Crystals of space group Pmmm that contain selenium: lattice parameter c, volume per atom and lattice parameter b

Here are calculated values for 10 crystals of space group Pmmm that contain selenium, covering lattice parameter c, volume per atom and lattice parameter b, obtained with SevenNet-0 using SevenNet. The mean atomic mass given in the table is derived from the formula alone.

```
crystal       c (Å)  volume per atom (Å³)  mean atomic mass (u)  b (Å)
Pb4Te3Se     9.1713                 34.11                   161  6.497
Pb4Te2SeS    9.0027                 32.20                   149  6.362
Pb4TeSeS2    8.7866                 29.96                   137  6.221
Sn4TeSe2S    8.6508                 28.26                    99  6.116
Pb4SeS3      8.5763                 27.85                   125  6.064
Sn4TeSeS2    8.5552                 27.66                    93  6.060
Hg4TeSeS2    8.2563                 24.64                   134  5.841
Cd4TeSeS2    8.1515                 23.76                    90  5.767
Ge4TeSeS2    8.0087                 22.91                    70  5.694
Sr2Zr2Se3O3  8.1062                 21.79                    64  5.372
```

On the whole, a larger lattice parameter c goes along with a larger volume per atom in this set. The trend breaks for Sr2Zr2Se3O3 relative to Ge4TeSeS2, where a larger lattice parameter c (8.1062 Å rather than 8.0087 Å) comes with a volume per atom that is smaller, namely 21.79 Å³ rather than 22.91 Å³.